The data set covers 9 crystals of space group R3m. Their lattice thermal conductivity at 300 K, volume per atom and density are computed values, from PBEsol calculations run in VASP. Please note that the mean atomic mass is fixed by the formula alone and is not one of the calculated quantities.

\begin{tabular}{lrrrr}
\hline
crystal & lattice thermal conductivity at 300 K (W/(m K)) & volume per atom (Å³) & density (g/cm³) & mean atomic mass (u) \\
\hline
AlN & 207 & 10.48 & 3.25 & 20 \\
GaN & 152 & 11.36 & 6.12 & 42 \\
InN & 76 & 15.51 & 6.90 & 64 \\
AlSiP & 64 & 20.42 & 2.33 & 29 \\
Al2Ga3As5 & 30 & 22.80 & 4.64 & 64 \\
ZnCdSeS & 10 & 23.50 & 5.10 & 72 \\
Al4Sb3P & 20 & 26.97 & 3.88 & 63 \\
Cd5Te2Se3 & 4 & 30.55 & 5.73 & 105 \\
MgTe & 8 & 33.41 & 3.78 & 76 \\
\hline
\end{tabular}

Sorting the table by lattice thermal conductivity at 300 K shows that the volume per atom is mostly smaller where the lattice thermal conductivity at 300 K is higher, though not in every case. The trend does not hold for Al4Sb3P and ZnCdSeS. Although Al4Sb3P has the higher lattice thermal conductivity at 300 K of the two (20 W/(m K) versus 10 W/(m K)), its volume per atom of 26.97 Å³ is larger than that of ZnCdSeS (23.50 Å³). The highest lattice thermal conductivity at 300 K in the table belongs to AlN (207 W/(m K)), and the lowest to Cd5Te2Se3 (4 W/(m K)).